The band gaps of 14 crystals that contain oxygen, calculated at the PBE level with SIESTA, are listed in the table. Structural relaxation was performed separately, using PBEsol, before the properties were computed. The mean atomic mass column is determined by the formula of each crystal, not by the calculations.

```
crystal      structure  band gap (eV)  mean atomic mass (u)
LiTiO2            R-3m          0.000                 21.70
Sc4Al3GaO12         R3          4.337                 26.12
MgCoO2            R-3m          0.000                 28.81
Al4FeHgO8        F-43m          0.000                 35.17
CoNiAs2O6         P4mm          0.000                 36.35
SrZrFe2O6         Imm2          0.000                 38.65
HfSiO4        I4_1/amd          5.283                 45.10
Y2O3              Ia-3          4.263                 45.16
Sc2ZrPbO6       P4/mmm          0.961                 48.43
LaNb2AgO7        I-4m2          0.913                 49.51
Sr2LaNbO6         Pmm2          2.581                 50.30
W2MoO9            Cmmm          0.171                 50.64
Hf2VRuO8          Cmm2          0.000                 53.08
SiSn6O8         P6_3mc          1.658                 57.89
```

The mean atomic masses are not ordered in any evident manner by the band gaps. A close match in band gap between Sc4Al3GaO12 (4.337 eV) and Y2O3 (4.263 eV) is not reflected in the mean atomic mass, which amounts to 26.12 u and 45.16 u, respectively.